Computed values for crystals that contain platinum: density of states near the Fermi level and volume per atom

I calculated the density of states near the Fermi level and volume per atom of 9 crystals that contain platinum with LDA, using VASP, and put the results in the table below. The mean atomic mass isn't a calculated result. It follows directly from the formula.

| crystal | structure | DOS within 0.2 eV of the Fermi level (states/eV per atom) | mean atomic mass (u) | volume per atom (Å³) |
|---|---|---|---|---|
| CuPt | P3m1 | 0.531 | 129.31 | 13.2 |
| NiPtSiGe | Pm | 0.256 | 88.62 | 13.8 |
| PtSi4 | Ccce | 0.106 | 61.48 | 15.0 |
| PtSi2 | Pnnm | 0.326 | 83.75 | 15.6 |
| Mg3ZnPt3Sn | Pmm2 | 0.361 | 105.28 | 16.2 |
| Al4Pt | Ccce | 0.325 | 60.60 | 17.2 |
| NiPtSe2 | R3m | 0.546 | 102.93 | 17.2 |
| LaPtSi | I4_1md | 0.657 | 120.69 | 21.3 |
| CeInPt | P-62m | 1.530 | 150.01 | 21.4 |

In general, the mean atomic mass and the density of states near the Fermi level go up together here. Where the mean atomic mass is higher, the density of states near the Fermi level tends to be higher too. I'd point to CuPt and NiPtSe2 as one exception. The mean atomic mass is 129.31 u for CuPt and 102.93 u for NiPtSe2, while the density of states near the Fermi level is 0.531 states/eV per atom for CuPt and 0.546 states/eV per atom for NiPtSe2, so the density of states near the Fermi level of CuPt is lower despite its higher mean atomic mass. CeInPt has the highest density of states near the Fermi level in the table at 1.530 states/eV per atom, and PtSi4 has the lowest density of states near the Fermi level at 0.106 states/eV per atom.